### Results for point defects in crystals that contain arsenic: distance to the site's neighbours and change in volume per atom

Each of the 10 point defects in crystals that contain arsenic below was calculated with PET-OMat-S+D3(BJ) in UPET 0.3.1, and the table gives the resulting distance to the site's neighbours and change in volume per atom.

```
crystal     crystal structure                                                               defect  mean distance to neighbours (Å)  change in volume (%)
KHgAs                P6_3/mmc                                                               25% Sn                           2.7792                 4.807
Li4Zn4As3P              P-43m                                           Te-doped, cell of 24 atoms                           2.7163                 4.184
GaAlAs2                   R3m                                           Cd-doped, cell of 28 atoms                           2.5975                 1.449
Ga2AsN                   P3m1                                                               25% Ge                           2.4349                −1.117
AlAs                     Imm2  Zn-doped, −1.5% biaxial strain in the (110) plane, cell of 32 atoms                           2.4313                 0.134
Ga7As2P5                  R3m                                           Ge-doped, cell of 42 atoms                           2.4015                 0.813
RuAs2                    Pnnm                                           Co-doped, cell of 24 atoms                           2.4009                −1.161
AlGa2As3                   Pm                                           Si-doped, cell of 24 atoms                           2.3789                −0.337
InAs                 wurtzite                                            N-doped, cell of 36 atoms                           2.2550                −3.108
BAs                     I-4m2                     12.5% C, −0.8% biaxial strain in the (001) plane                           2.0721                −0.723
```

On the whole, the change in volume per atom rises with the distance to the site's neighbours: where the distance to the site's neighbours is larger, the change in volume per atom tends to be larger too. This does not hold for Ga2AsN with 25% Ge against Ge-doped Ga7As2P5. With 2.4349 Å its distance to the site's neighbours is larger than the 2.4015 Å of Ge-doped Ga7As2P5, but its change in volume per atom is smaller: −1.117 % compared with 0.813 %. The distance to the site's neighbours is largest for KHgAs with 25% Sn (2.7792 Å) and smallest for BAs with 12.5% C (2.0721 Å).